This table holds the minimum direct gaps of 12 crystals that contain aluminium. The numbers come from PBE calculations run in PySCF 2.15.1. The structures used here come from an earlier relaxation with r2SCAN, which is another method. The column with mean atomic mass is not a result of the calculations. It follows directly from the formula.

```
crystal             mean atomic mass (u)  minimum direct gap (eV)
LaSc2AlO6 (P-3m1)                   35.2                    3.128
AlGa2P3 (P3m1)                      43.2                    1.794
Al8Sb3As3P2 (P3m1)                  54.2                    0.235
CaZrAl2O6 (R32)                     28.1                    3.713
CaHfAl2O6 (R32)                     36.9                    3.990
AlP (wurtzite)                      29.0                    2.436
Al3As2P (P3m1)                      43.6                    2.197
CaTiAl2O6 (R32)                     23.8                    2.187
AlBN2 (P-4m2)                       16.5                    3.167
AlGa2Sb3 (P3m1)                     88.6                    0.306
AlGa2As3 (P3m1)                     65.2                    0.779
AlN (wurtzite)                      20.5                    4.498
```

As a rule, a larger minimum direct gap comes with a lower mean atomic mass. There may be exceptions. Not all crystals follow it. CaHfAl2O6 has a larger minimum direct gap than CaTiAl2O6, 3.990 eV versus 2.187 eV. Its mean atomic mass, however, is higher: 36.9 u versus 23.8 u.